This table holds calculated values of the formation energy, density and lattice parameter a for 8 crystals of the NiAs type that contain sulfur. The calculations were done in UPET at the PET-MAD-S 1.6 level. The mean atomic mass follows from the formula and does not depend on the calculations.

```
crystal  mean atomic mass (u)  formation energy (eV/atom)  density (g/cm³)  a (Å)
SnS                     75.38                       -0.36              5.0   4.03
CdS                     72.23                       -0.72              5.9   3.82
GeS                     52.34                       -0.12              4.3   3.75
LuS                    103.52                       -2.01              8.6   3.67
PdS                     69.24                       -0.28              7.0   3.61
ZnS                     48.72                       -0.70              4.9   3.58
NbS                     62.48                       -1.10              6.6   3.29
TiS                     39.96                       -1.62              4.5   3.28
```

- Crystals with a larger lattice parameter a mostly have a higher mean atomic mass as well, although this is a tendency rather than a strict rule.
- Not every pair follows this. Although CdS has a larger lattice parameter a than LuS (3.82 Å against 3.67 Å), its mean atomic mass is lower (72.23 u against 103.52 u).
- The lattice parameter a ranges from 3.28 Å for TiS up to 4.03 Å for SnS.